The following table holds calculated values. It gives the density of states near the Fermi level, volume per atom and formation energy for 15 crystals that contain arsenic. The calculations used vdW-DF-C09 in SIESTA 5.4.2. The mean atomic mass is fixed by the composition. It was not calculated.

```
crystal            DOS within 0.2 eV of the Fermi level (states/eV per atom)  volume per atom (Å³)  formation energy (eV/atom)  mean atomic mass (u)
AlSbAsP (R3m)                                                           0.40                23.887                       0.117                 63.66
NiAsSe (Immm)                                                           0.44                17.792                      -0.030                 70.86
Cu3AsSe4 (I-42m)                                                        0.41                22.132                      -0.013                 72.68
NbAs2 (I4/mmm)                                                          0.48                16.865                      -0.402                 80.92
MoAs2 (I4/mmm)                                                          0.70                16.274                       0.031                 81.93
GaInSbAs (R3m)                                                          0.10                29.346                      -0.083                 95.31
SiPbAs2 (R3m)                                                           0.15                28.945                       0.140                 96.28
SbAsTe2S (Cm)                                                           0.12                27.194                      -0.012                 96.79
SnAs (rock salt)                                                        0.32                24.179                      -0.128                 96.82
BaPd2As2 (P4/mmm)                                                       0.42                21.278                      -0.784                100.00
BaMnIrAs2 (I-4m2)                                                       0.55                20.570                      -0.598                106.87
TaAs2 (I4/mmm)                                                          0.46                16.804                      -0.249                110.26
WAs2 (I4/mmm)                                                           0.68                17.980                       0.249                111.23
Ni3Pt3As2 (P-4m2)                                                       1.16                13.637                      -0.013                113.90
Au3AsSe4 (I-42m)                                                        0.51                26.491                       0.254                122.71
```

In most cases, the crystal with the higher density of states near the Fermi level has the smaller volume per atom. Au3AsSe4 and BaPd2As2 form an exception. Au3AsSe4 has the higher density of states near the Fermi level of the two, with 0.51 states/eV per atom against 0.42 states/eV per atom. Its volume per atom, however, is larger, with 26.491 Å³ against 21.278 Å³. Consider the 3 crystals that contain antimony. Their density of states near the Fermi level has a mean of 0.21 states/eV per atom. The other crystals have a mean density of states near the Fermi level of 0.52 states/eV per atom.

A calculated result does not prove that a crystal can be made. Some of these crystals exist only on paper.